# Calculated volume per atom and density of crystals that contain tellurium

This section reports the volume per atom and density of 7 crystals that contain tellurium. The values were calculated with VASP, using PBEsol. The mean atomic mass listed for each crystal is fixed by its formula rather than computed.

```
crystal   structure  volume per atom (Å³)  density (g/cm³)  mean atomic mass (u)
Bi2Te3           P1                  33.3              8.0                   160
GeSb2Te4       I422                  29.7              6.6                   118
GeSb2Te4         P1                  31.2              6.3                   118
ZnCd2Te3       P3m1                  32.1              5.8                   112
PbTeI6           P1                  40.5              5.6                   137
BeTe       P6_3/mmc                  24.9              4.5                    68
Li3TeH        Pm-3m                  14.3              3.5                    30
```

Of the crystals listed, PbTeI6 has the largest volume per atom, 40.5 Å³, and Li3TeH has the smallest volume per atom, 14.3 Å³. A broad positive relation between mean atomic mass and volume per atom is observed: a higher mean atomic mass mostly goes with a larger volume per atom. This does not hold for GeSb2Te4 (I422) compared with ZnCd2Te3. With a higher mean atomic mass, 118 u versus 112 u, GeSb2Te4 (I422) nonetheless has a smaller volume per atom, 29.7 Å³ versus 32.1 Å³.